# Maximum atomic spin moment and density of states near the Fermi level of selected films that contain cobalt

For 9 films that contain cobalt I calculated maximum atomic spin moment and density of states near the Fermi level with vdW-DF. The runs were done in SIESTA 5.4.2, and the results are in the table. The input structures are PBEsol-relaxed.

| crystal | crystal structure | film | max. spin moment of an atom (μB) | DOS within 0.2 eV of the Fermi level (states/eV per atom) |
|---|---|---|---|---|
| Fe3Co2Ni(110) | P4/mmm | 8.0 Å | 2.9 | 0.7 |
| CoNi6(100) | C2/m | 9.9 Å | 1.7 | 1.4 |
| CoNi2(0001) | CdI2 type | 18.0 Å | 1.7 | 1.2 |
| Co2Pd(100) | Immm | 5.2 Å | 2.0 | 1.1 |
| CoRu(0001) | – | 8 Å, Co at the surface | 1.5 | 1.4 |
| CoNiB(110) | Fmmm | 7.1 Å | 1.2 | 1.0 |
| CoNiRu(010) | P2_1/m | 3.8 Å | 1.5 | 1.7 |
| CoSi(110) | CsCl type | 7.8 Å | 0.2 | 0.7 |
| Co2Ir3(001) | – | 10 Å, Co at the surface | 1.8 | 1.3 |

There is no discernible trend of density of states near the Fermi level with maximum atomic spin moment among these entries.